# Calculated densities of crystals of two elements

Here we give the densities of 8 crystals of two elements. The values come from PBE calculations in the unnamed code. The mean atomic mass needs no calculation. The formula fixes it.

| crystal | density (g/cm³) | mean atomic mass (u) |
|---|---|---|
| TiPt3 (ReO3 type) | 10.1 | 158.3 |
| Ir3O2 (P-3m1) | 15.4 | 121.7 |
| Zn2W (cubic Laves) | 12.5 | 104.9 |
| Ba3O2 (P4/mbm) | 4.8 | 88.8 |
| Sc3Re (Cu3Au type) | 6.7 | 80.3 |
| FeNi3 (P6/mmm) | 8.0 | 58.0 |
| BiO5 (I222) | 6.2 | 48.2 |
| GaB3 (P4/mmm) | 4.8 | 25.5 |

Crystals with a higher density mostly have a higher mean atomic mass as well. There are exceptions. Compare FeNi3 and Ba3O2: density 8.0 g/cm³ and 4.8 g/cm³, mean atomic mass 58.0 u and 88.8 u. Here the crystal with the higher density has the lower mean atomic mass, against the trend. Density equals mean atomic mass divided by volume per atom. For Ba3O2 the mean atomic mass is larger than for FeNi3. But the volume per atom is larger too, 30.63 Å³ against 12.08 Å³. The volume wins, and Ba3O2 is less dense.